We computed the defect formation energy, outward shift of the neighbours and maximum shift of a host atom of 13 point defects in crystals that contain hafnium at the PBEsol level in VASP, and the table gathers the values.

| crystal | crystal structure | defect | defect formation energy (eV) | mean outward shift of neighbours (Å) | max. shift of a host atom (Å) |
|---|---|---|---|---|---|
| HfTi4Pb5O15 | Cm | Ti vacancy (site 2 of 4), cell of 24 atoms | 11.6 | 0.259 | 1.25 |
| ZrHfSiGeO8 | I-4 | Hf vacancy, cell of 47 atoms | 17.7 | 0.157 | 0.26 |
| HfTi3C2N2 | Pmmm | Ti vacancy (next to 2 C and 4 N), cell of 31 atoms | 5.4 | 0.109 | 0.14 |
| ZrHfSi2 | Pmn2_1 | Zr vacancy, cell of 31 atoms | 4.1 | -0.076 | 0.11 |
| Zr2Hf2N3 | R3m | Hf vacancy (3-fold site), cell of 27 atoms | 3.4 | 0.059 | 0.10 |
| HfTiNb2N4 | Pmm2 | Ti vacancy, cell of 31 atoms | 4.2 | 0.087 | 0.10 |
| HfNbC2 | R-3m | Nb vacancy, cell of 27 atoms | 6.9 | 0.086 | 0.10 |
| ZrHf2C3 | P-3m1 | Zr vacancy, cell of 23 atoms | 9.6 | 0.088 | 0.09 |
| Hf2Si2PI | P4mm | Si vacancy, cell of 23 atoms | 2.4 | -0.009 | 0.08 |
| Hf4Nb2C3N3 | Pm | N vacancy (site 1 of 3), cell of 23 atoms | 2.8 | 0.040 | 0.06 |
| Zr2Hf3N5 | R-3m | N vacancy (site 1 of 3), cell of 29 atoms | 3.5 | 0.054 | 0.06 |
| Hf9Re4O3 | P6_3/mmc | Hf-on-Re antisite (next to 6 Hf and 6 Re), cell of 32 atoms | 0.3 | 0.033 | 0.04 |
| Zr3Hf | P-6m2 | Zr vacancy (next to 12 Zr), cell of 35 atoms | 2.1 | -0.020 | 0.04 |

The defect formation energy and the outward shift of the neighbours largely go together in this set: a higher defect formation energy usually comes with a larger outward shift of the neighbours. The Zr vacancy in ZrHfSi2 and the N vacancy in Hf4Nb2C3N3 run against this pattern. The Zr vacancy in ZrHfSi2 has the higher defect formation energy (4.1 eV vs. 2.8 eV), and still its outward shift of the neighbours, -0.076 Å, is smaller than the 0.040 Å found for the N vacancy in Hf4Nb2C3N3. Splitting the table, we find a mean outward shift of the neighbours of 0.152 Å for the 3 crystals that contain titanium and of 0.041 Å for all others.

We treat the defects as neutral and take their energies with respect to exchanging atoms with the pure elements.